For this exercise we took 12 crystals that contain phosphorus and calculated their band gaps with B3PW91, using PySCF. The results are in the table. We did not relax the structures in this step. They had already been relaxed with r2SCAN. The mean atomic mass in the table was not a result of the calculations. It followed directly from the chemical formula.

```
crystal    structure  mean atomic mass (u)  band gap (eV)
B2PN           P-4m2                 16.65           1.94
B2AsP          P-4m2                 31.88           2.34
SrPH             R3m                 39.87           2.12
Al4As3P         Amm2                 45.46           2.60
K4CdP2          R-3m                 47.25           1.96
Al3SbAsP        P3m1                 51.43           1.56
K4CdAsP          R3m                 53.53           1.82
AlGaIn2P4      P-4m2                 56.28           2.44
Ga4As3P         Amm2                 66.83           1.84
In2AsP            Cm                 83.88           1.12
In2AsP          P3m1                 83.88           1.00
In4As3P         Amm2                 89.38           0.78
```

When we sorted the crystals by mean atomic mass, the band gap mostly went the other way: where the mean atomic mass was higher, the band gap was usually smaller. The trend did not hold for every pair. AlGaIn2P4 had the higher mean atomic mass (56.28 u against 16.65 u), yet its band gap (2.44 eV) was larger than that of B2PN (1.94 eV). We then looked at a series in which one element moved down its group while the rest stayed the same: Al4As3P 2.60 eV, Ga4As3P 1.84 eV, In4As3P 0.78 eV. Here the band gap fell each time. The largest band gap in the table belonged to Al4As3P, with 2.60 eV, and the smallest to In4As3P, with 0.78 eV. Among the crystals, 4 contain indium. Their mean band gap was 1.33 eV, while the others had a mean band gap of 2.02 eV.

A calculation of this kind could not tell us whether all of these crystals can be made. Several of them exist only on paper.